### Crystals with the wurtzite structure: mean nearest-neighbour distance, lattice parameter c and Young's modulus

The following table holds calculated mean nearest-neighbour distance, lattice parameter c and Young's modulus for 10 crystals with the wurtzite structure. We run all calculations with PBEsol in the unnamed plane-wave code.

| crystal | mean nearest-neighbour distance (Å) | c (Å) | Young's modulus (GPa) |
|---|---|---|---|
| AlN | 1.8915 | 4.9836 | 298.2 |
| TaN | 1.9653 | 6.0529 | 195.0 |
| PaN | 2.1856 | 6.5217 | 116.7 |
| AlP | 2.3663 | 6.3393 | 112.9 |
| MgO | 1.9757 | 5.0221 | 110.5 |
| AlAs | 2.4546 | 6.5805 | 97.3 |
| ZnSe | 2.4388 | 6.5331 | 73.8 |
| InAs | 2.6346 | 7.0574 | 65.9 |
| CuO | 1.8930 | 5.3482 | 61.2 |
| AcN | 2.5174 | 6.2221 | 47.0 |

Crystals with a larger lattice parameter c mostly have a larger mean nearest-neighbour distance as well. Compare PaN with AcN: PaN has the larger lattice parameter c, 6.5217 Å against 6.2221 Å, while its mean nearest-neighbour distance of 2.1856 Å is smaller than the 2.5174 Å of AcN. The table places InAs at one end of the mean nearest-neighbour distance range, with 2.6346 Å, and AlN at the other, with 1.8915 Å.